### Computed defect formation energy, outward shift of the neighbours and maximum shift of a host atom of molybdenum vacancies

Each row is one of 11 molybdenum vacancies. The columns hold defect formation energy, outward shift of the neighbours and maximum shift of a host atom. The values come from PBEsol calculations run in VASP 6.6.1.

| crystal | crystal structure | defect | defect formation energy (eV) | mean outward shift of neighbours (Å) | max. shift of a host atom (Å) |
|---|---|---|---|---|---|
| HfMoPb2S4 | P-6m2 | Mo vacancy, cell of 31 atoms | 3.79 | -0.042 | 0.53 |
| Mo3Te2Se3S | – | Mo vacancy (next to 2 S, 2 Se and 2 Te), sheet, cell of 26 atoms | 5.02 | -0.136 | 0.52 |
| RuMoN2 | P6_3/mmc | Mo vacancy, cell of 31 atoms | 1.31 | 0.058 | 0.33 |
| Mg2TaMoO6 | R3 | Mo vacancy, cell of 39 atoms | 0.08 | 0.173 | 0.28 |
| RuMo3Si8 | Cmmm | Mo vacancy (site 1 of 2), cell of 23 atoms | 2.25 | -0.119 | 0.18 |
| WMoAs2P2 | Cm | Mo vacancy, cell of 35 atoms | 2.77 | -0.047 | 0.12 |
| MoSiGe | I4mm | Mo vacancy, cell of 26 atoms | 3.16 | -0.019 | 0.10 |
| Fe3Mo | P6_3/mmc | Mo vacancy, cell of 23 atoms | 3.63 | -0.067 | 0.09 |
| Hf2Mo2C3 | R3m | Mo vacancy (6-fold site), cell of 27 atoms | 5.29 | 0.046 | 0.08 |
| AlMo3 | Pm-3n | Mo vacancy, cell of 31 atoms | 3.63 | -0.008 | 0.08 |
| HfMoN2 | P-6 | Mo vacancy (3-fold site), cell of 35 atoms | 3.96 | 0.041 | 0.06 |

The outward shift of the neighbours ranges from -0.136 Å for the Mo vacancy in Mo3Te2Se3S to 0.173 Å for the Mo vacancy in Mg2TaMoO6. The defect formation energy does not follow the outward shift of the neighbours in any clear way here. The defects carry no charge. Atoms added or removed are taken from or given to the pure elements.